## Calculated maximum atomic spin moment and maximum shift of a host atom for point defects in crystals that contain aluminium

The maximum atomic spin moment and maximum shift of a host atom below were calculated for 9 point defects in crystals that contain aluminium with r2SCAN, using the unnamed plane-wave code.

| crystal | crystal structure | defect | max. spin moment of an atom (μB) | max. shift of a host atom (Å) |
|---|---|---|---|---|
| Sc3AlGa2N6 | Cm | Ga vacancy (site 1 of 2), cell of 35 atoms | 0.56 | 0.339 |
| Al2GaInO6 | R3 | Al vacancy (site 2 of 2), cell of 39 atoms | 0.50 | 0.444 |
| NbAlCo2 | Heusler | Al-on-Nb antisite, cell of 32 atoms | 1.17 | 0.025 |
| Al2GaInN4 | Pmm2 | Ga vacancy, cell of 31 atoms | 0.55 | 0.240 |
| Al4GaInN6 | Cm | Al vacancy (site 1 of 4), cell of 23 atoms | 0.53 | 0.215 |
| AlGaO3 | Cm | Ga vacancy (6-fold site), cell of 29 atoms | 0.63 | 0.405 |
| Al3FeCo4 | Im-3m | Co vacancy, cell of 31 atoms | 2.88 | 0.036 |
| AlGa2N3 | P6_3mc | Ga vacancy (site 2 of 2), cell of 47 atoms | 0.56 | 0.215 |
| Al3BN4 | Cmc2_1 | Al interstitial, cell of 33 atoms | 0.16 | 0.933 |

On the whole, the maximum shift of a host atom is smaller where the maximum atomic spin moment is larger. One exception is the Ga vacancy in AlGaO3 compared with the Al vacancy in Al4GaInN6: a larger maximum atomic spin moment (0.63 μB against 0.53 μB), but a larger maximum shift of a host atom (0.405 Å against 0.215 Å).